The table below lists the Fermi velocity, net spin moment per atom and density of states near the Fermi level of 8 crystals that contain cobalt. All values were calculated with PBEsol in VASP.

\begin{tabular}{lrrrr}
\hline
crystal & structure & mean Fermi velocity (×10⁵ m/s) & net moment per atom (μB) & DOS within 0.2 eV of the Fermi level (states/eV per atom) \\
\hline
TiTaCo2 & P4/mmm & 2.904 & 0.000 & 1.37 \\
CaCoO2 & P4/mmm & 2.780 & 0.433 & 0.75 \\
VCo3 & I4/mmm & 2.346 & 0.473 & 1.13 \\
Co2ReSi & Heusler & 1.563 & 0.662 & 1.72 \\
CoNiCu & Imm2 & 2.307 & 0.750 & 1.19 \\
Co2NiAg & R3m & 3.184 & 0.965 & 0.94 \\
Co2Pd & P4/mmm & 2.339 & 1.407 & 1.71 \\
FeCo & Cmme & 2.704 & 2.097 & 1.13 \\
\hline
\end{tabular}

In general, the density of states near the Fermi level falls as the Fermi velocity rises, though not in every case. The tendency does not hold for TiTaCo2 and VCo3. Of the two, TiTaCo2 has the higher Fermi velocity, at 2.904 ×10⁵ m/s compared with 2.346 ×10⁵ m/s. Its density of states near the Fermi level, however, is higher: 1.37 states/eV per atom compared with 1.13 states/eV per atom. CoNiCu and Co2Pd have nearly the same Fermi velocity, at 2.307 ×10⁵ m/s and 2.339 ×10⁵ m/s. Their densities of states near the Fermi level, however, differ clearly: 1.19 states/eV per atom and 1.71 states/eV per atom.